Calculations with MACE-MPA-0 in MACE 0.3.16 gave change in volume per atom and distance to the site's neighbours for 9 point defects in crystals that contain scandium, as tabulated below.

```
crystal    crystal structure                      defect  change in volume (%)  mean distance to neighbours (Å)
LuScB2O6                 R-3  Ti-doped, cell of 40 atoms                  -2.8                             2.05
Y3Sc4N7                  R3m                    16.7% Hf                  -1.9                             2.26
YSc2N3                  Immm  Zr-doped, cell of 30 atoms                  -1.8                             2.28
ScInCu2O4              P-3m1                    12.5% Mg                   0.1                             1.89
Y2Sc4O9                   R3                     5.56% N                   0.1                             2.35
NaScO2                  R-3m  Hf-doped, cell of 28 atoms                   1.7                             2.12
ScN                rock salt                     12.5% C                   2.2                             2.29
Y6ScAlN8                C2/m                     12.5% C                   2.7                             2.41
Sc2GeTe4               I-4m2                      25% Pb                   5.2                             3.17
```

Of all entries, Sc2GeTe4 with 25% Pb shows the largest distance to the site's neighbours and ScInCu2O4 with 12.5% Mg the smallest: 3.17 Å against 1.89 Å. In most pairs of crystals, the one with the larger distance to the site's neighbours also has the larger change in volume per atom. Y3Sc4N7 with 16.7% Hf and ScInCu2O4 with 12.5% Mg do not fit this pattern. Distance to the site's neighbours is larger for Y3Sc4N7 with 16.7% Hf (2.26 Å against 1.89 Å), while its change in volume per atom is smaller (-1.9 % against 0.1 %). For Zr-doped YSc2N3 and ScN with 12.5% C, distance to the site's neighbours is nearly equal at 2.28 Å and 2.29 Å, while change in volume per atom differs clearly, -1.8 % against 2.2 %. Of the crystals, 4 contain oxygen. Their distance to the site's neighbours averages 2.10 Å, against 2.48 Å for the remainder.